Calculated with PBEsol in the unnamed code, the mean nearest-neighbour distance and work function of 11 films that contain palladium are summarized in the following table.

| crystal | crystal structure | film | mean nearest-neighbour distance (Å) | work function (eV) |
|---|---|---|---|---|
| Ni3Pd5Pt2Ge10(100) | – | 9 Å, Pt at the surface | 2.42 | 4.84 |
| Co3PdRu3Si3Ge2(100) | – | 14 Å, Pd at the surface | 2.34 | 4.50 |
| Mn2NiPd(110) | P4/mmm | 8.1 Å | 2.48 | 4.63 |
| Fe3CoNiPd(010) | Cm | 7.2 Å | 2.42 | 4.70 |
| Pd2SiGe(010) | Pmc2_1 | 6.2 Å | 2.43 | 4.36 |
| ThPd(001) | Pnma | 14.5 Å | 2.89 | 3.16 |
| NiPd2RuGe2(001) | P-4m2 | 19.2 Å | 2.45 | 4.80 |
| Au7Pd2(110) | – | 13 Å, Pd at the surface | 2.74 | 4.72 |
| PdSe(11-20) | NiAs type | 5.7 Å | 2.51 | 4.97 |
| Fe3Co3NiPd2(10-10) | P31m | 15.4 Å | 2.42 | 4.54 |
| Al5InPd6(110) | – | 10 Å, In at the surface | 2.53 | 4.47 |

For these crystals, knowing the work function gives little indication of the mean nearest-neighbour distance. Among the crystals listed, the largest mean nearest-neighbour distance is found for ThPd(001), at 2.89 Å, while Co3PdRu3Si3Ge2(100) has the smallest, at 2.34 Å.